## Formation energy and density of states near the Fermi level across a set of crystals that contain carbon

For 18 crystals that contain carbon, the table gives the formation energy and density of states near the Fermi level obtained from r2SCAN calculations in GPAW. Unlike the other columns, the mean atomic mass comes from the formula rather than from the calculations.

```
crystal              formation energy (eV/atom)  DOS within 0.2 eV of the Fermi level (states/eV per atom)  mean atomic mass (u)
Hg2C (antifluorite)                       1.556                                                       0.29                137.73
Ta6CN2 (P312)                            -0.935                                                       0.28                125.08
Ta2W3CN4 (P-6m2)                         -0.490                                                       0.36                 98.15
Ta2VMoC2 (P3m1)                          -0.533                                                       0.42                 88.80
ZrHf3C3N (Pmmm)                          -1.375                                                       0.16                 84.59
ZrW2C3 (Immm)                            -0.245                                                       0.41                 82.49
TiTaC (P3m1)                             -0.714                                                       0.90                 80.28
Ta3VC4 (Pmmm)                            -0.666                                                       0.38                 80.23
Ge3C (R3m)                                0.559                                                       0.12                 57.48
TiNb2CN2 (I4/mmm)                        -1.212                                                       0.33                 45.62
PbC5 (P3m1)                               1.368                                                       0.15                 44.54
ZrSi3Ge2C2 (Cmm2)                         0.142                                                       0.19                 43.10
Mg2Co3Ni3C2 (P4mm)                       -0.024                                                       0.64                 42.55
MoSiC2 (R3m)                              0.227                                                       0.36                 37.01
NbAlC2 (P4/mmm)                          -0.162                                                       0.21                 35.98
NbBC2 (P3m1)                              0.518                                                       0.46                 31.93
Ti5CN4 (C2/m)                            -1.768                                                       0.35                 30.74
Si4GeC3 (P-4m2)                           0.068                                                       0.16                 27.63
```

Of all entries, TiTaC shows the highest density of states near the Fermi level and Ge3C the lowest, with 0.90 states/eV per atom and 0.12 states/eV per atom respectively. Across this set, the density of states near the Fermi level does not follow the formation energy in any clear way. The 3 crystals that contain germanium have a mean density of states near the Fermi level of 0.16 states/eV per atom, the others one of 0.38 states/eV per atom.

Some of these crystals exist only on paper, and calculations like these do not tell whether all of them can be made.